Gathered in the table are 11 point defects in crystals that contain copper, together with their distance to the site's neighbours and change in volume per atom as calculated with the unnamed code using PBE.

```
crystal     crystal structure                                                               defect  mean distance to neighbours (Å)  change in volume (%)
GaCuTe2                 I-42d  Cd-doped, +1.6% biaxial strain in the (001) plane, cell of 32 atoms                             2.84                 2.162
Cu2GeSe3                 Imm2                                           Sb-doped, cell of 30 atoms                             2.73                 1.754
CuAgAu3Sn3                 Pm                                                             8.33% Cd                             2.91                 0.620
LuCu5                   F-43m                                           Pd-doped, cell of 24 atoms                             2.94                 0.355
Al4CuIr                  R-3m                                           Pt-doped, cell of 24 atoms                             2.57                 0.294
CuAu4                    R-3m                                           Ag-doped, cell of 35 atoms                             2.94                -0.065
Al2NiCu                    Cm                                                             16.7% Fe                             2.66                -0.588
Al8CoCuRu2             P4/mmm                                           Fe-doped, cell of 48 atoms                             2.50                -0.805
CdCu2GeTe4                 C2  P-doped, +0.75% biaxial strain in the (110) plane, cell of 40 atoms                             2.37                -1.161
InCoCuSb               Pmn2_1                                                             12.5% As                             2.51                -1.162
NaCuO2                   C2/m                                           Li-doped, cell of 48 atoms                             2.31                -1.603
```

Of the crystals in the table, Cd-doped GaCuTe2 has the largest change in volume per atom, at 2.162 %, while Li-doped NaCuO2 has the smallest, at -1.603 %. In most of these crystals a larger change in volume per atom is matched by a larger distance to the site's neighbours, although this holds as a tendency rather than a rule. A counterexample is provided by Sb-doped Cu2GeSe3, whose change in volume per atom is larger than that of Ag-doped CuAu4 (1.754 % against -0.065 %) while its distance to the site's neighbours is smaller (2.73 Å against 2.94 Å).